## Surface energy relative to the bulk and H2 and band gap of films with (001) faces

Each row gives surface energy relative to the bulk and H2 and band gap for one of 10 films with (001) faces. The numbers were calculated with PBEsol, using GPAW 26.7.0.

| crystal | crystal structure | film | surface energy against bulk and H2 (J/m²) | band gap (eV) |
|---|---|---|---|---|
| GeSn(001) | Pmma | 6.2 Å, H-capped | 0.76 | 0.666 |
| SiGe2(001) | C2/c | 6.5 Å, H-capped | 0.24 | 1.098 |
| SiSn(001) | Pmma | 12.1 Å, H-capped | 0.81 | 0.265 |
| Sn(001) | diamond | 11.4 Å, H-capped | 0.63 | 0.517 |
| Ge(001) | diamond | 5.7 Å, H-capped | 0.60 | 1.833 |
| Si3Sn(001) | Pmma | 11.4 Å, H-capped | 0.69 | 0.000 |
| SiGeSn(001) | C2/m | 10.6 Å, H-capped | 0.57 | 0.803 |
| Si(001) | diamond | 4.1 Å, H-capped | 0.48 | 2.066 |
| SiGe(001) | C2/m | 20.1 Å, H-capped | 0.40 | 0.668 |
| Ge3Sn(001) | C2/m | 7.2 Å, H-capped | 0.62 | 0.989 |

The surface energy relative to the bulk and H2 ranges from 0.24 J/m² for SiGe2(001) to 0.81 J/m² for SiSn(001). A larger band gap mostly goes with a lower surface energy relative to the bulk and H2 here. Compare Ge(001) (band gap 1.833 eV, surface energy relative to the bulk and H2 0.60 J/m²) with SiGe(001) (band gap 0.668 eV, surface energy relative to the bulk and H2 0.40 J/m²). Here the crystal with the larger band gap has the higher surface energy relative to the bulk and H2. GeSn(001) has a band gap of 0.666 eV and SiGe(001) one of 0.668 eV. Their surface energy relative to the bulk and H2 values, 0.76 J/m² and 0.40 J/m², lie well apart. The 6 crystals that contain tin have a mean surface energy relative to the bulk and H2 of 0.68 J/m². The others average 0.43 J/m².